### Calculated formation energy, density and band gap of crystals of space group I4_1/amd

Each row of the table is one of 8 crystals of space group I4_1/amd. The formation energy, density and band gap are given for each. The calculations used LDA and were run in GPAW.

```json
[
  {"crystal": "Ge2C", "formation energy (eV/atom)": 0.61, "density (g/cm³)": 5.859, "band gap (eV)": 0.000},
  {"crystal": "W2N", "formation energy (eV/atom)": -0.40, "density (g/cm³)": 18.156, "band gap (eV)": 0.000},
  {"crystal": "HfNbC2", "formation energy (eV/atom)": -0.85, "density (g/cm³)": 10.814, "band gap (eV)": 0.000},
  {"crystal": "ZrNbN2", "formation energy (eV/atom)": -1.81, "density (g/cm³)": 8.147, "band gap (eV)": 0.000},
  {"crystal": "LuAsO4", "formation energy (eV/atom)": -2.63, "density (g/cm³)": 7.074, "band gap (eV)": 3.770},
  {"crystal": "TiO2", "formation energy (eV/atom)": -3.39, "density (g/cm³)": 3.993, "band gap (eV)": 2.079},
  {"crystal": "ZrO2", "formation energy (eV/atom)": -3.81, "density (g/cm³)": 4.975, "band gap (eV)": 3.946},
  {"crystal": "HfO2", "formation energy (eV/atom)": -3.83, "density (g/cm³)": 8.575, "band gap (eV)": 4.317}
]
```

Now compare band gap and formation energy. Crystals with a larger band gap mostly have a lower formation energy. This is a tendency, not a strict rule. Here is a case that breaks the rule. LuAsO4 has a band gap of 3.770 eV, TiO2 one of 2.079 eV. So the band gap is larger for LuAsO4. Its formation energy is -2.63 eV/atom, though, and that is higher than -3.39 eV/atom for TiO2. In this table, 4 crystals contain oxygen. Their mean band gap is 3.528 eV. The remaining crystals average 0.000 eV. The values TiO2 2.079 eV, ZrO2 3.946 eV, HfO2 4.317 eV form a clean series. Only one element changes, from group member to group member. The band gap goes up at every step.

Keep in mind that LDA tends to underestimate volumes a little. So its densities are slightly too high.